For 13 crystals of space group I4/mmm that contain tin, we calculate the density, mean nearest-neighbour distance and formation energy with r2SCAN, running the calculations in GPAW, and collect the results in the table below. We take the mean atomic mass straight from each formula rather than from the calculations.

\begin{tabular}{lrrrr}
\hline
crystal & density (g/cm³) & mean nearest-neighbour distance (Å) & mean atomic mass (u) & formation energy (eV/atom) \\
\hline
SnPb2TeSe2 & 7.485 & 3.0729 & 136 & -0.517 \\
SnPb2Se3 & 7.433 & 3.0296 & 128 & -0.580 \\
InSn3 & 7.278 & 3.3018 & 118 & 0.177 \\
In3Sn & 7.293 & 3.2925 & 116 & 0.059 \\
Sn3Te2Se & 6.264 & 3.0625 & 115 & -0.286 \\
SnPb2SeS2 & 6.996 & 2.9622 & 113 & -0.586 \\
SnPb2S3 & 6.722 & 2.9192 & 105 & -0.588 \\
Cs2SnPbBr4Cl2 & 4.200 & 3.0918 & 98 & -1.591 \\
Cs2SnPbBr2Cl4 & 4.003 & 3.0471 & 89 & -1.645 \\
Cs2SnBr4Cl2 & 4.066 & 2.8371 & 86 & -1.653 \\
Cs2BaSnBr2Cl4 & 3.357 & 3.1017 & 82 & -2.027 \\
Cs2SnBr2Cl4 & 3.789 & 2.7805 & 76 & -1.728 \\
Si2Sn & 4.930 & 2.6409 & 58 & 0.567 \\
\hline
\end{tabular}

Where the density is higher, the mean atomic mass tends to be higher too. Compare Si2Sn with Cs2SnPbBr2Cl4. The density is higher for Si2Sn, 4.930 g/cm³ against 4.003 g/cm³, and still the mean atomic mass of Si2Sn is lower: 58 u against 89 u. The heavier atoms of Cs2SnPbBr2Cl4 would by themselves raise its density, but they take up more room: 37.1 Å³ per atom against 19.6 Å³ in Si2Sn. Since density is mean atomic mass over volume per atom, the larger volume makes Cs2SnPbBr2Cl4 the less dense of the two.